In the following table you will find 8 crystals that contain phosphorus together with their minimum optical phonon frequency and Poisson's ratio. All of these numbers were calculated with r2SCAN in VASP 6.6.1.

| crystal | structure | min. optical phonon at Γ (cm⁻¹) | Poisson's ratio |
|---|---|---|---|
| Al2PN | Pmc2_1 | 149.81 | 0.266 |
| Al3P2N | I-4m2 | 141.16 | 0.266 |
| Ba2BiPO6 | Fm-3m | 108.78 | 0.287 |
| Al3SbAsP | Imm2 | 78.01 | 0.257 |
| In4AsP3 | P-43m | 62.74 | 0.283 |
| AlIn2AsP2 | P3m1 | 47.71 | 0.277 |
| CsMg4As2P | P4/mmm | 44.47 | 0.218 |
| Ba3P | P6_3/mcm | 42.69 | 0.299 |

As far as this table goes, the Poisson's ratio does not follow the minimum optical phonon frequency in any recognisable way. I find the highest Poisson's ratio for Ba3P, 0.299, and the lowest for CsMg4As2P, 0.218. The 4 crystals that contain arsenic have a mean Poisson's ratio of 0.259, the others one of 0.279. Keep in mind that some of these crystals exist only on paper, and that these calculations do not show whether all of them can be made.